## Calculated outward shift of the neighbours and maximum shift of a host atom of carbon vacancies

Below are 16 carbon vacancies with their outward shift of the neighbours and maximum shift of a host atom, all computed with PET-OMat-S using UPET.

```
crystal      crystal structure                                                                defect  mean outward shift of neighbours (Å)  max. shift of a host atom (Å)
Nb2VCN2                 I4/mmm                                           C vacancy, cell of 29 atoms                                -0.013                          0.102
Ti2Ta2NbVC6               Amm2                             C vacancy (site 5 of 6), cell of 23 atoms                                 0.115                          0.217
ZrHf6TiC2N6                 Pm                             C vacancy (site 1 of 2), cell of 31 atoms                                 0.059                          0.068
Nb2AlC                P6_3/mmc                                           C vacancy, cell of 31 atoms                                -0.005                          0.044
Si2PbC3                   P3m1                             C vacancy (site 4 of 6), cell of 35 atoms                                 0.065                          0.143
SiC                        R3m    C vacancy, −1% biaxial strain in the (111) plane, cell of 53 atoms                                 0.045                          0.075
K2PdC2                   P-3m1                                           C vacancy, cell of 29 atoms                                -0.240                          0.268
Si3Ge3C2                  P3m1                   C vacancy (next to 1 Ge and 3 Si), cell of 31 atoms                                -0.280                          1.492
SiGe2C3                     Cm                             C vacancy (site 1 of 3), cell of 35 atoms                                 0.291                          0.332
Zr2HfCN2                 P-3m1                                           C vacancy, cell of 23 atoms                                 0.069                          0.070
Si3GeSnC3                 P3m1                            C vacancy (next to 1 Si), cell of 31 atoms                                -0.223                          0.223
Zr2SeC                    R-3m                                           C vacancy, cell of 27 atoms                                 0.079                          0.080
TaNbC2                    R-3m                            C vacancy (next to 6 Nb), cell of 31 atoms                                 0.068                          0.069
NbC                     I4/mmm  C vacancy, +1.6% biaxial strain in the (001) plane, cell of 31 atoms                                 0.113                          0.115
HfWC                      P3m1                                           C vacancy, cell of 26 atoms                                 0.038                          0.082
Ca2Si3C                    R32                                           C vacancy, cell of 23 atoms                                 0.221                          0.437
```

The table shows no clear relation between maximum shift of a host atom and outward shift of the neighbours. The C vacancy in SiGe2C3 has the largest outward shift of the neighbours in the table (0.291 Å), and the C vacancy in Si3Ge3C2 has the smallest outward shift of the neighbours (-0.280 Å).